# Calculated maximum gap near the Fermi level and maximum atomic spin moment of point defects in crystals that contain oxygen

The table lists maximum gap near the Fermi level and maximum atomic spin moment for 14 point defects in crystals that contain oxygen. All values were calculated with LAK in VASP. Structures were relaxed beforehand with r2SCAN, not with the method used here.

```json
[
  {"crystal": "Zr3HfO8", "crystal structure": "I-42m", "defect": "16.7% Y", "max. gap near the Fermi level (eV)": 4.672, "max. spin moment of an atom (μB)": 0.120},
  {"crystal": "MgZn5O6", "crystal structure": "C222", "defect": "Cu-doped, cell of 24 atoms", "max. gap near the Fermi level (eV)": 0.707, "max. spin moment of an atom (μB)": 0.693},
  {"crystal": "Si3GeO8", "crystal structure": "C2", "defect": "Ga-doped, cell of 24 atoms", "max. gap near the Fermi level (eV)": 5.027, "max. spin moment of an atom (μB)": 0.172},
  {"crystal": "Ba2ZnWO6", "crystal structure": "Fm-3m", "defect": "W-on-Zn antisite, cell of 40 atoms", "max. gap near the Fermi level (eV)": 2.183, "max. spin moment of an atom (μB)": 1.683},
  {"crystal": "TiGeO4", "crystal structure": "P-42_1m", "defect": "Ge vacancy, cell of 23 atoms", "max. gap near the Fermi level (eV)": 1.463, "max. spin moment of an atom (μB)": 0.876},
  {"crystal": "LiTaO3", "crystal structure": "R3c", "defect": "Ba-doped, cell of 40 atoms", "max. gap near the Fermi level (eV)": 2.566, "max. spin moment of an atom (μB)": 0.597},
  {"crystal": "Li2TaNbO6", "crystal structure": "R3", "defect": "Hf-doped, cell of 40 atoms", "max. gap near the Fermi level (eV)": 4.041, "max. spin moment of an atom (μB)": 0.152},
  {"crystal": "MgCO3", "crystal structure": "R-3c", "defect": "Mg vacancy, cell of 39 atoms", "max. gap near the Fermi level (eV)": 5.745, "max. spin moment of an atom (μB)": 0.163},
  {"crystal": "TiNbSbO6", "crystal structure": "P-1", "defect": "4.17% N", "max. gap near the Fermi level (eV)": 1.565, "max. spin moment of an atom (μB)": 0.589},
  {"crystal": "PbTiO3", "crystal structure": "P4mm", "defect": "25% In", "max. gap near the Fermi level (eV)": 0.816, "max. spin moment of an atom (μB)": 0.431},
  {"crystal": "Ta2O5", "crystal structure": "Cmmm", "defect": "25% Sn", "max. gap near the Fermi level (eV)": 2.903, "max. spin moment of an atom (μB)": 0.149},
  {"crystal": "MnSe2O6", "crystal structure": "P2_1/c", "defect": "12.5% Sb", "max. gap near the Fermi level (eV)": 1.246, "max. spin moment of an atom (μB)": 2.897},
  {"crystal": "Ba5Ta4O15", "crystal structure": "P-3m1", "defect": "H-doped, cell of 24 atoms", "max. gap near the Fermi level (eV)": 3.257, "max. spin moment of an atom (μB)": 0.442},
  {"crystal": "Ti3SnO8", "crystal structure": "Immm", "defect": "12.5% N", "max. gap near the Fermi level (eV)": 1.322, "max. spin moment of an atom (μB)": 0.610}
]
```

A larger maximum gap near the Fermi level mostly goes with a smaller maximum atomic spin moment here. Compare the W-on-Zn antisite in Ba2ZnWO6 (maximum gap near the Fermi level 2.183 eV, maximum atomic spin moment 1.683 μB) with PbTiO3 with 25% In (maximum gap near the Fermi level 0.816 eV, maximum atomic spin moment 0.431 μB). The W-on-Zn antisite in Ba2ZnWO6 has the larger maximum gap near the Fermi level, yet the larger maximum atomic spin moment. The maximum atomic spin moment ranges from 0.120 μB for Zr3HfO8 with 16.7% Y to 2.897 μB for MnSe2O6 with 12.5% Sb.